**Computed ionisation energy, electron affinity and minimum direct gap in a set of films with (110) faces**

Calculations with r2SCAN in GPAW 26.7.0 gave the ionisation energy, electron affinity and minimum direct gap of 18 films with (110) faces, which are collected in the table.

| crystal | crystal structure | film | ionisation energy (eV) | electron affinity (eV) | minimum direct gap (eV) |
|---|---|---|---|---|---|
| SiO2(110) | I-42d | 10.6 Å | 8.45 | 4.00 | 4.480 |
| LuPO4(110) | I4_1/amd | 7.2 Å | 7.77 | 2.59 | 5.181 |
| LiCl(110) | rock salt | 19.7 Å | 7.04 | 1.11 | 5.931 |
| MgSe(110) | zinc blende | 4.2 Å | 6.71 | 2.99 | 3.786 |
| Cs2PtBr6(110) | Fm-3m | 3.8 Å | 6.52 | 4.44 | 2.115 |
| TiSnS4(110) | Imma | 10.0 Å | 6.50 | 5.36 | 1.141 |
| ZnS(110) | zinc blende | 3.9 Å | 6.34 | 3.00 | 3.342 |
| KCl(110) | rock salt | 11.0 Å | 6.05 | 0.93 | 5.119 |
| MgGeP2(110) | I-42d | 4.1 Å | 5.88 | 4.25 | 1.689 |
| SiC(110) | zinc blende | 12.3 Å, H-capped | 5.24 | 3.03 | 2.217 |
| CuInS2(110) | I-42d | 9.7 Å | 5.21 | 4.32 | 0.888 |
| InAs(110) | zinc blende | 6.4 Å | 5.13 | 4.41 | 1.150 |
| GaCuTe2(110) | I-42d | 8.5 Å | 4.92 | 3.79 | 1.376 |
| PbSe(110) | rock salt | 8.8 Å | 4.80 | 3.42 | 1.456 |
| SiGe(110) | zinc blende | 7.8 Å, H-capped | 4.72 | 3.23 | 1.484 |
| TiCoBi(110) | half-Heusler | 4.2 Å | 4.21 | 3.96 | 0.516 |
| Mg2Ge(110) | antifluorite | 9.0 Å | 3.93 | 3.31 | 0.615 |
| C(110) | diamond | 8.8 Å, H-capped | 3.13 | 0.63 | 2.492 |

Of all entries, TiSnS4(110) has the largest electron affinity (5.36 eV) and C(110) the smallest (0.63 eV). The data indicate that a smaller minimum direct gap is usually found alongside a larger electron affinity. Cs2PtBr6(110) and Mg2Ge(110) do not follow the tendency. The electron affinity is 4.44 eV for Cs2PtBr6(110) and 3.31 eV for Mg2Ge(110), so larger for Cs2PtBr6(110), while the minimum direct gap of Cs2PtBr6(110) (2.115 eV) is larger than that of Mg2Ge(110) (0.615 eV). With an electron affinity of 4.00 eV, SiO2(110) is close to TiCoBi(110) (3.96 eV). The minimum direct gap of the two is nonetheless quite different, 4.480 eV for SiO2(110) and 0.516 eV for TiCoBi(110).